For 6 crystals that contain phosphorus, I calculated the elastic constant C13, volume per atom, Debye temperature and elastic constant C33 with r2SCAN+D3(BJ) in VASP 6.6.1. The results are in the table below.

```
crystal     structure  C13 (GPa)  volume per atom (Å³)  elastic Debye temperature (K)  C33 (GPa)
In2AsP          P-4m2         52                 26.69                         276.31         94
Al3GaSb2P2      P-4m2         54                 24.17                         369.69        107
AlGaIn2P4        P3m1         41                 22.67                         373.63        171
Ga2AsP          P-4m2         55                 21.21                         396.41        111
As3P             R-3m         34                 20.50                         294.70         29
Mg3P2           P-3m1         33                 18.94                         472.53        116
```

In the table, Mg3P2 has the highest Debye temperature and In2AsP the lowest Debye temperature, with values of 472.53 K and 276.31 K respectively. Crystals with a higher Debye temperature tend, on the whole, to have a higher elastic constant C33 as well. An exception can be seen in Ga2AsP, whose Debye temperature (396.41 K) is higher than that of AlGaIn2P4 (373.63 K), while its elastic constant C33 (111 GPa) is lower than that of AlGaIn2P4 (171 GPa).